This table holds calculated band gap and lattice parameter a for 14 crystals of space group P31m that contain silicon, obtained with PBEsol in the unnamed code.

```json
[
  {"crystal": "SiSn5C6", "band gap (eV)": 1.487, "a (Å)": 6.012},
  {"crystal": "Si3Ge2PbC6", "band gap (eV)": 1.664, "a (Å)": 5.583},
  {"crystal": "Si2SnC", "band gap (eV)": 0.212, "a (Å)": 6.255},
  {"crystal": "Y3Ti5CdSi6", "band gap (eV)": 0.000, "a (Å)": 7.139},
  {"crystal": "Si3GePb2C6", "band gap (eV)": 1.177, "a (Å)": 5.718},
  {"crystal": "Mg3SiGe2P3N3", "band gap (eV)": 1.417, "a (Å)": 6.120},
  {"crystal": "Si9Ge2Sn", "band gap (eV)": 0.195, "a (Å)": 6.777},
  {"crystal": "Si2GeSn", "band gap (eV)": 0.193, "a (Å)": 7.030},
  {"crystal": "SiGe6Sn5", "band gap (eV)": 0.000, "a (Å)": 7.339},
  {"crystal": "VRuSi", "band gap (eV)": 0.000, "a (Å)": 6.241},
  {"crystal": "Si3Ge6SnPb2", "band gap (eV)": 0.000, "a (Å)": 7.171},
  {"crystal": "Mg3Si2GeP3N3", "band gap (eV)": 1.571, "a (Å)": 6.080},
  {"crystal": "Si6GeC5", "band gap (eV)": 1.401, "a (Å)": 5.550},
  {"crystal": "Y3TiCd5Si6", "band gap (eV)": 0.000, "a (Å)": 7.396}
]
```

Taken as a group, the 5 crystals that contain carbon averaged 1.188 eV in band gap, the remaining ones 0.375 eV. On the whole, the band gap fell as the lattice parameter a rose, though not in every case. Si2GeSn and VRuSi went against this. Si2GeSn had the larger lattice parameter a, 7.030 Å against 6.241 Å, but its band gap, 0.193 eV, was larger than the 0.000 eV of VRuSi. Mg3Si2GeP3N3 and Si6GeC5 likewise departed from the tendency. With 6.080 Å, Mg3Si2GeP3N3 had a larger lattice parameter a than Si6GeC5, which had 5.550 Å, but the band gap of Mg3Si2GeP3N3 (1.571 eV) was larger than that of Si6GeC5 (1.401 eV).

Band gaps calculated with PBEsol are usually smaller than measured ones.